Crystals that contain nitrogen: minimum direct gaps

We calculated the minimum direct gaps of 9 crystals that contain nitrogen. The method was G0W0@LDA, and the program was ABINIT. All calculations start from structures that PBEsol had already relaxed. Unlike the other columns, the mean atomic mass is not computed. It is fixed by the composition.

| crystal | structure | minimum direct gap (eV) | mean atomic mass (u) |
|---|---|---|---|
| NaTiCuN2 | P-4m2 | 2.170 | 32.48 |
| GaN | zinc blende | 3.048 | 41.87 |
| ScN | zinc blende | 3.583 | 29.48 |
| Be2CdN2 | P-3m1 | 2.785 | 31.69 |
| BN | rock salt | 6.798 | 12.41 |
| AlN | rock salt | 7.302 | 20.49 |
| ScAlInN3 | P3m1 | 3.534 | 38.13 |
| Sc2InN3 | P-3m1 | 3.340 | 41.13 |
| GaAlN2 | P3m1 | 4.356 | 31.18 |

Of all crystals listed, AlN has the largest minimum direct gap (7.302 eV). NaTiCuN2 has the smallest minimum direct gap (2.170 eV). Mean atomic mass and minimum direct gap tend to move in opposite directions. Where the mean atomic mass is higher, the minimum direct gap is usually smaller. The trend does not hold for GaN and NaTiCuN2. GaN has a higher mean atomic mass than NaTiCuN2 (41.87 u and 32.48 u). Its minimum direct gap of 3.048 eV is still larger than the 2.170 eV of NaTiCuN2. The tendency also fails for ScAlInN3 compared with Be2CdN2. The mean atomic mass is 38.13 u for ScAlInN3 and 31.69 u for Be2CdN2, so ScAlInN3 has the higher mean atomic mass. The minimum direct gap is 3.534 eV for ScAlInN3 and 2.785 eV for Be2CdN2, so that of ScAlInN3 is larger.